The table below lists the density, maximum zone-centre phonon frequency without LO shift and minimum optical phonon frequency of 11 crystals that contain niobium, calculated with MACE-MPA-0 in MACE.

| crystal | structure | density (g/cm³) | max. phonon at Γ, no LO shift (cm⁻¹) | min. optical phonon at Γ (cm⁻¹) |
|---|---|---|---|---|
| NaCaNbBiO6 | F-43m | 5.144 | 798.6 | -220.2 |
| NbSi4SnC4 | Imm2 | 4.538 | 737.2 | -77.8 |
| Zr2HfNbO8 | P-4m2 | 7.055 | 645.7 | -71.0 |
| Ti2Nb | Cmcm | 5.964 | 214.6 | -45.5 |
| Na2TaNbO6 | C2/c | 4.899 | 723.7 | 24.2 |
| LiZrNbCu | Pmm2 | 6.345 | 399.2 | 37.5 |
| ScNbIr6B | F-43m | 16.710 | 651.4 | 83.9 |
| HfNb2NiSi4 | Pm | 7.418 | 428.0 | 87.2 |
| TaNb7C8 | P2/m | 8.450 | 672.0 | 95.8 |
| NbVN2 | Pmm2 | 7.166 | 540.2 | 110.6 |
| Nb6SiAs | Pm-3 | 8.060 | 264.1 | 119.7 |

The table shows a tendency for the density to be higher in crystals whose minimum optical phonon frequency is higher. One counterexample is NbVN2, whose minimum optical phonon frequency of 110.6 cm⁻¹ is higher than that of ScNbIr6B (83.9 cm⁻¹). Its density of 7.166 g/cm³ is nevertheless lower than the 16.710 g/cm³ found for ScNbIr6B. The highest density in the table belongs to ScNbIr6B (16.710 g/cm³), the lowest to NbSi4SnC4 (4.538 g/cm³). The table reports imaginary frequencies with a negative sign. Where one appears, the structure is unstable in its present form.